# Elastic constant C11 and volume per atom of crystals of space group R3

Calculated values of elastic constant C11 and volume per atom are reported here for 9 crystals of space group R3. They were obtained with VASP at the r2SCAN level. The mean atomic mass is fixed by the chemical formula and is therefore not a result of the calculations.

\begin{tabular}{lrrr}
\hline
crystal & C11 (GPa) & mean atomic mass (u) & volume per atom (Å³) \\
\hline
Co3NiSi4 & 408.36 & 43 & 10.6 \\
Co3IrSi4 & 388.07 & 60 & 11.3 \\
Co3PdSi4 & 352.59 & 49 & 11.4 \\
Co3PtSi4 & 355.99 & 61 & 11.5 \\
TiPbBi2O6 & 162.00 & 77 & 14.9 \\
Si13Ge & 195.38 & 31 & 20.3 \\
Si13Sn & 185.30 & 35 & 21.0 \\
Cd6Se5S & 74.57 & 92 & 28.3 \\
Hg6Se5S & 68.40 & 136 & 29.1 \\
\hline
\end{tabular}

The values of elastic constant C11 span the interval between 68.40 GPa, for Hg6Se5S, and 408.36 GPa, for Co3NiSi4. The elastic constant C11 and the volume per atom are inversely correlated in this set: a higher elastic constant C11 is mostly accompanied by a smaller volume per atom. Co3PtSi4 and Co3PdSi4 provide a counterexample. The elastic constant C11 of Co3PtSi4 is higher (355.99 GPa against 352.59 GPa), but the volume per atom of Co3PtSi4 is larger (11.5 Å³ against 11.4 Å³).